For 16 crystals of space group Pm, we calculated the density and density of states near the Fermi level with PBEsol, using GPAW 26.7.0. The results are collected in the table below.

```
crystal,density (g/cm³),DOS within 0.2 eV of the Fermi level (states/eV per atom)
Pt2Ir2Si3Ge,13.058,0.14
PdPt3Si4,11.226,0.23
Pt4SiGe3,13.415,0.24
CoPd2PtSi4,8.661,0.28
Al5CuPt2,8.326,0.28
Ni2PtRuGe4,10.109,0.32
Ni2Pd2SiGe3,8.417,0.33
In5Cu3,8.100,0.35
Ta2NbAs2P,9.995,0.42
Ti2W2Si3Ge,8.669,0.44
ZrHf2NiSi4,8.047,0.49
ZrTa3Si3Ge,10.363,0.53
ZrNiSiGe,6.756,0.55
Ti3IrSi4,6.559,0.56
Ti3MoSi3Ge,5.632,0.58
TiNi2PdGe4,7.868,0.64
```

As a rule, though not without exceptions, the crystals with the higher densities of states near the Fermi level show the lower densities. ZrTa3Si3Ge runs against this trend. Its density of states near the Fermi level is higher than that of Al5CuPt2 (0.53 states/eV per atom against 0.28 states/eV per atom), yet its density is higher (10.363 g/cm³ against 8.326 g/cm³). A mean density of states near the Fermi level of 0.25 states/eV per atom is found for the 6 crystals that contain platinum, compared with 0.49 states/eV per atom for the rest. It should be kept in mind that these calculations do not establish whether every crystal listed can be made. Some exist only on paper.